Table: lattice parameter a, density and maximum zone-centre phonon frequency without LO shift of crystals with the Heusler structure

Below are the lattice parameter a, density and maximum zone-centre phonon frequency without LO shift of 13 crystals with the Heusler structure. All values come from PET-OMAD-S calculations run in UPET.

| crystal | a (Å) | density (g/cm³) | max. phonon at Γ, no LO shift (cm⁻¹) |
|---|---|---|---|
| LiAl2Pt | 6.037 | 7.728 | 417.91 |
| LiZnPd2 | 5.949 | 8.998 | 398.44 |
| LiSc2Pt | 6.513 | 7.019 | 392.13 |
| LiPd2As | 6.046 | 8.858 | 375.72 |
| Ti2AlMo | 6.270 | 5.891 | 342.71 |
| ScGaCu2 | 6.099 | 7.077 | 257.69 |
| Sc2PdPt | 6.517 | 9.391 | 251.78 |
| TiGaNi2 | 5.812 | 7.950 | 249.70 |
| Ga2IrRu | 5.999 | 13.314 | 214.43 |
| Ga2CuIr | 6.010 | 12.092 | 183.63 |
| YPd2Pb | 6.780 | 10.847 | 150.33 |
| LuInPd2 | 6.621 | 11.501 | 133.92 |
| HfInAu2 | 6.690 | 15.248 | 130.53 |

As a rule, the maximum zone-centre phonon frequency without LO shift falls as the density rises, although individual crystals deviate. Compare LiZnPd2 and ScGaCu2: the density is 8.998 g/cm³ for LiZnPd2 and 7.077 g/cm³ for ScGaCu2, so LiZnPd2 has the higher density. Its maximum zone-centre phonon frequency without LO shift is nevertheless higher, at 398.44 cm⁻¹ against 257.69 cm⁻¹. Likewise, LiAl2Pt has a higher density than Ti2AlMo (7.728 g/cm³ and 5.891 g/cm³), while its maximum zone-centre phonon frequency without LO shift of 417.91 cm⁻¹ is higher than the 342.71 cm⁻¹ found for Ti2AlMo. A mean density of 7.829 g/cm³ is found for the 3 crystals that contain scandium. The other crystals average 10.243 g/cm³. Across the table, HfInAu2 is at the top end of the density range with 15.248 g/cm³, and Ti2AlMo is at the bottom end with 5.891 g/cm³.